# Calculated minimum optical phonon frequency, mean nearest-neighbour distance, density and formation energy of crystals that contain aluminium

The minimum optical phonon frequency, mean nearest-neighbour distance, density and formation energy of 17 crystals that contain aluminium were computed at the MACE-MPA-0+D3(BJ) level with MACE 0.3.16. The table below gives the results.

```json
[
  {"crystal": "Al2InAs3 (C222)", "min. optical phonon at Γ (cm⁻¹)": 62.3, "mean nearest-neighbour distance (Å)": 2.487, "density (g/cm³)": 4.45, "formation energy (eV/atom)": -0.3297},
  {"crystal": "CaZrAl2O6 (R32)", "min. optical phonon at Γ (cm⁻¹)": -208.9, "mean nearest-neighbour distance (Å)": 1.939, "density (g/cm³)": 4.72, "formation energy (eV/atom)": -3.2951},
  {"crystal": "Al4InSb4P (I-4)", "min. optical phonon at Γ (cm⁻¹)": 67.4, "mean nearest-neighbour distance (Å)": 2.531, "density (g/cm³)": 4.46, "formation energy (eV/atom)": -0.1407},
  {"crystal": "ScAlO3 (R3c)", "min. optical phonon at Γ (cm⁻¹)": 231.9, "mean nearest-neighbour distance (Å)": 1.915, "density (g/cm³)": 4.07, "formation energy (eV/atom)": -3.4847},
  {"crystal": "ScZn2Al3O8 (Cm)", "min. optical phonon at Γ (cm⁻¹)": 107.9, "mean nearest-neighbour distance (Å)": 1.903, "density (g/cm³)": 4.40, "formation energy (eV/atom)": -2.8143},
  {"crystal": "BaZrAl2O6 (R32)", "min. optical phonon at Γ (cm⁻¹)": -252.5, "mean nearest-neighbour distance (Å)": 2.007, "density (g/cm³)": 5.71, "formation energy (eV/atom)": -3.0840},
  {"crystal": "Sc3Al4GaN8 (Cm)", "min. optical phonon at Γ (cm⁻¹)": 110.9, "mean nearest-neighbour distance (Å)": 1.930, "density (g/cm³)": 3.72, "formation energy (eV/atom)": -1.4584},
  {"crystal": "Al3InO6 (R-3)", "min. optical phonon at Γ (cm⁻¹)": 165.9, "mean nearest-neighbour distance (Å)": 1.889, "density (g/cm³)": 4.61, "formation energy (eV/atom)": -2.8222},
  {"crystal": "Al2In2Bi3P (Pmm2)", "min. optical phonon at Γ (cm⁻¹)": 32.5, "mean nearest-neighbour distance (Å)": 2.607, "density (g/cm³)": 6.28, "formation energy (eV/atom)": 0.0347},
  {"crystal": "AlIn7As2P6 (Pm)", "min. optical phonon at Γ (cm⁻¹)": 40.8, "mean nearest-neighbour distance (Å)": 2.519, "density (g/cm³)": 4.70, "formation energy (eV/atom)": -0.2165},
  {"crystal": "Sc7AlN8 (Fmm2)", "min. optical phonon at Γ (cm⁻¹)": 107.2, "mean nearest-neighbour distance (Å)": 2.070, "density (g/cm³)": 3.71, "formation energy (eV/atom)": -1.8731},
  {"crystal": "ScAlCu2O4 (C2/m)", "min. optical phonon at Γ (cm⁻¹)": 94.3, "mean nearest-neighbour distance (Å)": 1.883, "density (g/cm³)": 4.79, "formation energy (eV/atom)": -2.3204},
  {"crystal": "LaAlO3 (cubic perovskite)", "min. optical phonon at Γ (cm⁻¹)": 139.3, "mean nearest-neighbour distance (Å)": 2.051, "density (g/cm³)": 6.53, "formation energy (eV/atom)": -3.5781},
  {"crystal": "SrAl2PbO6 (I-42m)", "min. optical phonon at Γ (cm⁻¹)": -133.8, "mean nearest-neighbour distance (Å)": 2.017, "density (g/cm³)": 6.82, "formation energy (eV/atom)": -2.5415},
  {"crystal": "Y2Sc2AlN5 (C2/m)", "min. optical phonon at Γ (cm⁻¹)": -123.7, "mean nearest-neighbour distance (Å)": 2.216, "density (g/cm³)": 5.06, "formation energy (eV/atom)": -1.7326},
  {"crystal": "AlCuBr4 (C2/m)", "min. optical phonon at Γ (cm⁻¹)": 44.7, "mean nearest-neighbour distance (Å)": 2.518, "density (g/cm³)": 4.60, "formation energy (eV/atom)": -1.0113},
  {"crystal": "Al3InO6 (R3)", "min. optical phonon at Γ (cm⁻¹)": 170.1, "mean nearest-neighbour distance (Å)": 1.897, "density (g/cm³)": 5.09, "formation energy (eV/atom)": -2.8434}
]
```

The formation energy was highest for Al2In2Bi3P, with 0.0347 eV/atom, and lowest for LaAlO3, with −3.5781 eV/atom. Crystals with a larger mean nearest-neighbour distance mostly had a higher formation energy as well. An exception appeared between LaAlO3 and ScAlCu2O4. The mean nearest-neighbour distance was 2.051 Å for LaAlO3 and 1.883 Å for ScAlCu2O4, but the formation energy was −3.5781 eV/atom and −2.3204 eV/atom, so the formation energy of LaAlO3 was lower. CaZrAl2O6 and Sc3Al4GaN8 had nearly the same mean nearest-neighbour distance (1.939 Å and 1.930 Å) but clearly different formation energies (−3.2951 eV/atom and −1.4584 eV/atom).

The phonon frequencies were listed in the table, with imaginary frequencies given as negative values. Any such value showed that the structure was unstable in the form computed.